Here we look at 6 point defects in crystals that contain titanium. For each one, the table gives the density of states near the Fermi level and outward shift of the neighbours, calculated with r2SCAN using the unnamed code.

```
crystal,crystal structure,defect,DOS within 0.4 eV of the Fermi level (states/eV per atom),mean outward shift of neighbours (Å)
Hf2Ti2C3N,R-3m,"N vacancy, cell of 31 atoms",0.227,0.1
Ba2TiRuO6,P4/mmm,"O vacancy (next to 2 Ru), cell of 39 atoms",0.241,0.0
TiSi2,Cmcm,"Si vacancy (8-fold site), cell of 29 atoms",0.310,0.0
TiNbAl12W2,Pmmm,"W-on-Al antisite (site 1 of 6), cell of 32 atoms",0.316,0.0
Hf3TiN4,C2/m,"N vacancy (site 4 of 5), cell of 47 atoms",0.345,0.0
Ti3PtSi4,Pm,"Pt vacancy, cell of 31 atoms",0.546,-0.2
```

As a general tendency, the density of states near the Fermi level is lower where the outward shift of the neighbours is larger. The density of states near the Fermi level runs from 0.227 states/eV per atom for the N vacancy in Hf2Ti2C3N up to 0.546 states/eV per atom for the Pt vacancy in Ti3PtSi4.